Crystals of three elements: calculated effective hole mass and minimum direct gap

Here are the effective hole mass and minimum direct gap I calculated for 13 crystals of three elements, using GLLB-SC as implemented in GPAW. For the structures, I took the ones previously relaxed with PBE. The column with the mean atomic mass needs no calculation, as it is fixed by the formula.

| crystal | hole mass (mₑ) | mean atomic mass (u) | minimum direct gap (eV) |
|---|---|---|---|
| AlB2P3 (P3m1) | 0.380 | 23.6 | 1.96 |
| ZnSnH6 (Imma) | 0.468 | 23.8 | 2.20 |
| Si3Ge3N8 (Pm) | 1.466 | 29.6 | 4.98 |
| MgBeSe2 (P6_3mc) | 0.624 | 47.8 | 4.55 |
| HfTiO4 (P-42_1m) | 3.015 | 48.4 | 4.47 |
| Zr2HfO6 (P-3m1) | 0.837 | 50.8 | 6.34 |
| Zn5CdS6 (P3m1) | 0.650 | 52.6 | 2.84 |
| ZrHfO4 (Cmmm) | 2.354 | 55.6 | 6.59 |
| AlIn2P3 (P3m1) | 0.254 | 58.3 | 2.10 |
| Si4Ge5Sn (Cm) | 0.122 | 59.4 | 0.86 |
| Cd3HgS4 (P3m1) | 0.341 | 83.3 | 1.43 |
| Zn5PbSe6 (P3m1) | 0.516 | 84.0 | 2.03 |
| ZnCd2Se3 (I-4m2) | 0.236 | 87.9 | 1.42 |

- The minimum direct gap follows the effective hole mass fairly well, in the sense that crystals whose effective hole mass is larger mostly have a larger minimum direct gap too.
- Not every pair fits, though. HfTiO4 has an effective hole mass of 3.015 mₑ and Zr2HfO6 one of 0.837 mₑ, so HfTiO4 is the one with the larger effective hole mass, and still its minimum direct gap of 4.47 eV is smaller than the 6.34 eV of Zr2HfO6.
- Averaged over the 3 crystals that contain hafnium, the minimum direct gap is 5.80 eV, compared with 2.44 eV for the rest.
- The largest minimum direct gap belongs to ZrHfO4 and the smallest minimum direct gap belongs to Si4Ge5Sn, with values of 6.59 eV and 0.86 eV.